The lattice parameter c and mean nearest-neighbour distance shown in the table for 7 crystals of space group Cmmm that contain sulfur are not measured but computed, using CHGNet 0.3.0 as implemented in the chgnet package.

| crystal | c (Å) | mean nearest-neighbour distance (Å) |
|---|---|---|
| SnPb3S4 | 4.229 | 2.98 |
| MgCd3S4 | 3.837 | 2.66 |
| HfSnS4 | 3.800 | 2.55 |
| NbInS4 | 3.556 | 2.47 |
| NbSO | 3.173 | 2.20 |
| TaSO | 3.189 | 2.19 |
| Cr2S3O3 | 3.576 | 2.01 |

SnPb3S4 stands out with a lattice parameter c of 4.229 Å, the largest in the table, while the lattice parameter c of NbSO, at 3.173 Å, is the smallest. A general trend links the two properties, in that a larger lattice parameter c usually comes with a larger mean nearest-neighbour distance. Cr2S3O3 and NbSO run against this tendency. Cr2S3O3 has the larger lattice parameter c (3.576 Å against 3.173 Å), while its mean nearest-neighbour distance of 2.01 Å is smaller than the 2.20 Å of NbSO.